For 8 crystals that contain aluminium, the mean nearest-neighbour distance, elastic constant C44, Debye temperature and elastic constant C33 were determined by calculation. The method was MACE-MPA-0 and the code was MACE.

```
crystal             mean nearest-neighbour distance (Å)  C44 (GPa)  elastic Debye temperature (K)  C33 (GPa)
Ti5AlRuC3 (R3m)                                   2.238         62                         575.88      272.5
La2AlNiO6 (P4/mmm)                                2.070        117                         573.55      270.4
Al2Co (CdI2 type)                                 2.435         44                         450.44      280.9
Hf2Al3Rh (R-3m)                                   2.718         88                         385.81      241.7
AlGa5As5P (P3m1)                                  2.458         29                         317.87      153.8
AlGaTlP3 (P3m1)                                   2.411         23                         292.42      148.4
Zn2AlAgTe4 (I-42m)                                2.685         24                         191.66       54.4
AlAgTe2 (R3m)                                     2.661          8                         138.44       66.4
```

Across the table, the elastic constant C44 spans from 8 GPa in AlAgTe2 up to 117 GPa in La2AlNiO6. On the whole, the data show a positive tendency, with a higher elastic constant C44 mostly found alongside a higher Debye temperature. One exception is Ti5AlRuC3 relative to La2AlNiO6. The Debye temperature is 575.88 K for Ti5AlRuC3 and 573.55 K for La2AlNiO6, but the elastic constant C44 of Ti5AlRuC3, 62 GPa, is lower than the 117 GPa of La2AlNiO6.